# Table of calculated maximum gap near the Fermi level and defect formation energy: point defects in crystals that contain oxygen

The table collects the calculated maximum gap near the Fermi level and defect formation energy of 16 point defects in crystals that contain oxygen, obtained with PBEsol as implemented in Quantum ESPRESSO 7.5.

```
crystal	crystal structure	defect	max. gap near the Fermi level (eV)	defect formation energy (eV)
HfTiO4	P2_1/m	Hf-on-Ti antisite, cell of 24 atoms	3.719	-0.9
CaMgO4	P2_1/c	Ca-on-Mg antisite, cell of 24 atoms	3.302	-0.4
BaLi2Ta2O7	I4/mmm	Ta interstitial, cell of 25 atoms	2.177	2.4
CaSO4	Pmn2_1	O vacancy (site 1 of 3), cell of 23 atoms	5.263	3.1
ZnCdGe2O6	R3	Cd interstitial, cell of 41 atoms	1.296	4.1
MgZnGe2O6	R3	Zn-on-Ge antisite (site 1 of 2), cell of 40 atoms	2.659	4.5
CrGaO3	R3c	O vacancy, cell of 39 atoms	0.525	4.8
PbTiO3	P4mm	O vacancy (next to 1 Ti), cell of 29 atoms	1.304	5.0
BaSrTi2O6	R3m	O vacancy (5-fold site), cell of 29 atoms	1.987	5.3
Ba2ZrSnO6	P4/mmm	O vacancy (next to 2 Zr), cell of 29 atoms	2.869	6.5
ZrHf2TiO8	Cmmm	O vacancy (next to 2 Hf and 1 Ti), cell of 23 atoms	2.327	6.7
TaInO4	P2/c	In-on-Ta antisite, cell of 24 atoms	3.427	9.2
SiGe2SnO8	Cmmm	Ge vacancy, cell of 23 atoms	1.915	11.0
YScO3	C2/m	Sc vacancy, cell of 29 atoms	2.775	11.9
HfSO	P2_13	Hf vacancy, cell of 23 atoms	3.010	12.1
Mg2TiSiO6	R3	Ti vacancy, cell of 39 atoms	2.563	14.6
```

A clear correlation between defect formation energy and maximum gap near the Fermi level is not found in the present data. Neutral defects are assumed throughout, and atoms added or removed are taken from or given to the pure elements.